### Calculated volume per atom and density for crystals that contain germanium

The table lists volume per atom and density for 15 crystals that contain germanium, calculated with PBE in VASP. The column for mean atomic mass is taken from the formula, not from the calculations.

| crystal | volume per atom (Å³) | density (g/cm³) | mean atomic mass (u) |
|---|---|---|---|
| GeBr4 (I-43m) | 53.0 | 2.46 | 78.4 |
| K3Ge (P4/mmm) | 42.0 | 1.88 | 47.5 |
| Zr3GeTe4 (P-6m2) | 32.0 | 5.55 | 107.1 |
| Ge2Sb2Te5 (P-3m1) | 31.5 | 6.01 | 114.1 |
| Sc2Ge (P4/mmm) | 28.3 | 3.18 | 54.2 |
| Ca2Ge3N (P6/mmm) | 21.6 | 3.99 | 52.0 |
| GeSe3 (Cu3Au type) | 21.0 | 6.12 | 77.4 |
| Ge5S (F-43m) | 19.9 | 5.49 | 65.9 |
| PdGe4 (P6/mmm) | 19.9 | 6.63 | 79.4 |
| Ge2As (P6/mmm) | 19.5 | 6.25 | 73.4 |
| ZnGe2N2 (I4/mmm) | 17.2 | 4.60 | 47.7 |
| MoGe (Fd-3m) | 16.1 | 8.70 | 84.3 |
| Ge2F (Fmmm) | 15.8 | 5.75 | 54.8 |
| Ge3N (Fm-3m) | 15.3 | 6.28 | 58.0 |
| Fe3CoGe4 (R3) | 12.6 | 8.50 | 64.6 |

GeBr4 tops the table in volume per atom with 53.0 Å³, while Fe3CoGe4 comes last with 12.6 Å³. In most pairs, the crystal with the higher density has the smaller volume per atom. Compare PdGe4 with Ge2F. With 6.63 g/cm³, PdGe4 has a higher density than Ge2F (5.75 g/cm³), and still its volume per atom of 19.9 Å³ is larger than that of Ge2F, which is 15.8 Å³. Density is mean atomic mass over volume per atom, so the heavier atoms of PdGe4 (79.4 u against 54.8 u for Ge2F) make it denser than Ge2F despite its larger volume per atom.